All values in the table are calculated. They cover the ionisation energy, surface energy, mean nearest-neighbour distance and band gap of 11 films that contain aluminium and come from LDA runs in the unnamed plane-wave code.

| crystal | crystal structure | film | ionisation energy (eV) | surface energy (J/m²) | mean nearest-neighbour distance (Å) | band gap (eV) |
|---|---|---|---|---|---|---|
| Al2GaInN4(100) | I-4 | 4.5 Å | 4.53 | 2.45 | 1.79 | 0.77 |
| AlGaBiAs(11-20) | R3m | 10.5 Å | 4.66 | 0.51 | 2.50 | 0.28 |
| Al4C3(11-20) | R-3m | 5.0 Å | 4.85 | 2.22 | 1.94 | 0.23 |
| Al2InBSb4(11-20) | R3m | 8.4 Å | 4.88 | 0.48 | 2.50 | 0.56 |
| AlAs(10-10) | wurtzite | 10.4 Å | 5.53 | 0.79 | 2.40 | 1.49 |
| AlAgTe2(110) | I-42d | 6.6 Å | 5.58 | 0.39 | 2.59 | 0.60 |
| AlInP2(11-20) | R3m | 6.0 Å | 5.65 | 0.94 | 2.39 | 0.53 |
| Al2Ga2As3P(11-20) | R3m | 3.9 Å | 5.70 | 0.73 | 2.34 | 1.72 |
| Al2GaP3(11-20) | P3m1 | 7.7 Å | 5.79 | 1.05 | 2.32 | 1.22 |
| GaAlP2(11-20) | P3m1 | 7.6 Å | 5.85 | 0.94 | 2.30 | 1.75 |
| AlN(110) | zinc blende | 9.2 Å | 5.91 | 2.61 | 1.83 | 2.69 |

Of these crystals, AlN(110) has the highest surface energy, at 2.61 J/m², whilst AlAgTe2(110) has the lowest surface energy, at 0.39 J/m². The mean nearest-neighbour distance generally runs against the surface energy: where one is higher, the other is usually smaller.

Compare AlAs(10-10) and Al2Ga2As3P(11-20): 0.79 J/m² against 0.73 J/m² for the surface energy, but 2.40 Å against 2.34 Å for the mean nearest-neighbour distance, so the mean nearest-neighbour distance of AlAs(10-10) is larger despite its higher surface energy. Averaged over the 3 crystals that contain arsenic, the surface energy is 0.68 J/m². For the others it is 1.39 J/m².